Table of minimum direct gaps: crystals that contain aluminium

I computed the minimum direct gaps for 13 crystals that contain aluminium with HSE06+D3(BJ)-ATM, using the unnamed plane-wave code, and collect the results in the following table. I did not relax the structures again, as this had been done beforehand with PBEsol. The mean atomic mass is not a result of my calculations. It follows directly from the formula. I cannot tell from these calculations whether every crystal here can actually be made. Some of them are known only on paper.

| crystal | structure | minimum direct gap (eV) | mean atomic mass (u) |
|---|---|---|---|
| AlIn2Sb3 | Imm2 | 0.966 | 103.65 |
| AlGa2In3Sb6 | C222 | 0.657 | 103.45 |
| AlGa2In3As6 | C222 | 0.962 | 80.03 |
| AlGa2In3P6 | C222 | 2.075 | 58.06 |
| AlIn5N6 | P3m1 | 1.044 | 57.09 |
| Y6AlInN8 | C2/m | 1.795 | 49.21 |
| SrHfAl2O6 | P4/mmm | 4.318 | 41.61 |
| Sc4AlInN6 | Pm | 1.998 | 33.81 |
| SrZrAl2O6 | P4/mmm | 3.772 | 32.88 |
| ScAl3Ga2N6 | Cm | 4.382 | 29.12 |
| SrTiAl2O6 | P4/mmm | 1.741 | 28.54 |
| Al4SnO8 | C2/m | 5.473 | 27.28 |
| Al2O3 | Pbcn | 7.409 | 20.39 |

In most cases, the crystal with the higher mean atomic mass has the smaller minimum direct gap. Not every pair follows this. For SrHfAl2O6 the mean atomic mass is 41.61 u and for SrTiAl2O6 it is 28.54 u, so SrHfAl2O6 has the higher mean atomic mass, yet the minimum direct gap of SrHfAl2O6, 4.318 eV, is larger than that of SrTiAl2O6, 1.741 eV.

The minimum direct gap is largest for Al2O3, with 7.409 eV, and smallest for AlGa2In3Sb6, with 0.657 eV. The 7 crystals that contain indium have a mean minimum direct gap of 1.357 eV. For the others the mean is 4.516 eV.